**Minimum direct gaps of crystals that contain aluminium**

Listed here are 8 crystals that contain aluminium together with their minimum direct gaps. The calculations used HSE06@PBE as implemented in GPAW 26.7.0. Before these calculations, all structures had been relaxed with r2SCAN. Unlike the other columns, the mean atomic mass needs no calculation beyond the formula.

```
crystal,mean atomic mass (u),minimum direct gap (eV)
BaZrAl2O6 (P4/mmm),37.85,4.1
AlGa3P4 (P3m1),45.01,2.3
AlInO3 (R3c),37.96,4.0
AlAs (Pa-3),50.95,1.0
AlGaCdTe2S2 (C2),75.49,2.0
HfAl2SnO6 (P4/mmm),44.72,3.1
Al3Ga3As2P4 (Pmm2),46.99,2.2
GaAl3As4 (Cm),56.29,1.8
```

- As a rule, the entries with a higher mean atomic mass are those with a smaller minimum direct gap.
- Compare AlGaCdTe2S2 with AlAs. AlGaCdTe2S2 has the higher mean atomic mass, 75.49 u against 50.95 u, and still its minimum direct gap of 2.0 eV is larger than the 1.0 eV of AlAs.
- The largest minimum direct gap in the table belongs to BaZrAl2O6, at 4.1 eV, and the smallest to AlAs, at 1.0 eV.
- A mean minimum direct gap of 3.7 eV holds for the 3 crystals that contain oxygen, against 1.9 eV for the rest.